**Substitution energy, distance to the site's neighbours and change in volume per atom for a set of point defects in crystals that contain carbon**

VASP calculations at the PBEsol level gave the substitution energy, distance to the site's neighbours and change in volume per atom of 8 point defects in crystals that contain carbon shown in the table.

```json
[
  {"crystal": "SiC", "crystal structure": "rock salt", "defect": "N-doped, cell of 54 atoms", "substitution energy (eV)": -2.02, "mean distance to neighbours (Å)": 2.056, "change in volume (%)": 0.0},
  {"crystal": "Si4GeC3", "crystal structure": "Pmm2", "defect": "P-doped, cell of 32 atoms", "substitution energy (eV)": 0.51, "mean distance to neighbours (Å)": 2.245, "change in volume (%)": 3.4},
  {"crystal": "Ti3AlC", "crystal structure": "Pm-3m", "defect": "Ta-doped, cell of 40 atoms", "substitution energy (eV)": 0.69, "mean distance to neighbours (Å)": 2.127, "change in volume (%)": 0.3},
  {"crystal": "Zr2TaC2N", "crystal structure": "I4/mmm", "defect": "W-doped, cell of 30 atoms", "substitution energy (eV)": 2.14, "mean distance to neighbours (Å)": 2.219, "change in volume (%)": -1.6},
  {"crystal": "Nb4WCN4", "crystal structure": "P3m1", "defect": "S-doped, cell of 40 atoms", "substitution energy (eV)": 2.43, "mean distance to neighbours (Å)": 2.326, "change in volume (%)": 2.2},
  {"crystal": "CaMgC2N4", "crystal structure": "C2/m", "defect": "Na-doped, cell of 32 atoms", "substitution energy (eV)": 3.81, "mean distance to neighbours (Å)": 2.460, "change in volume (%)": -0.5},
  {"crystal": "Zr2Hf2CN3", "crystal structure": "R-3m", "defect": "Sn-doped, cell of 32 atoms", "substitution energy (eV)": 6.33, "mean distance to neighbours (Å)": 2.377, "change in volume (%)": 1.6},
  {"crystal": "TiNbCN", "crystal structure": "P4/mmm", "defect": "Pb-doped, cell of 32 atoms", "substitution energy (eV)": 8.25, "mean distance to neighbours (Å)": 2.266, "change in volume (%)": 2.8}
]
```

With 8.25 eV, Pb-doped TiNbCN has the highest substitution energy in the table, while N-doped SiC has the lowest, -2.02 eV. Crystals with a larger distance to the site's neighbours mostly also have a higher substitution energy.

The trend is broken by Na-doped CaMgC2N4 and Pb-doped TiNbCN. With 2.460 Å, Na-doped CaMgC2N4 has a larger distance to the site's neighbours than Pb-doped TiNbCN with 2.266 Å, but the substitution energy of Na-doped CaMgC2N4 (3.81 eV) is lower than that of Pb-doped TiNbCN (8.25 eV). Separating the 5 crystals that contain nitrogen from the others gives mean substitution energies of 4.59 eV and -0.27 eV, respectively. Only neutral defects are considered, with energies given for exchange of atoms with the pure elements.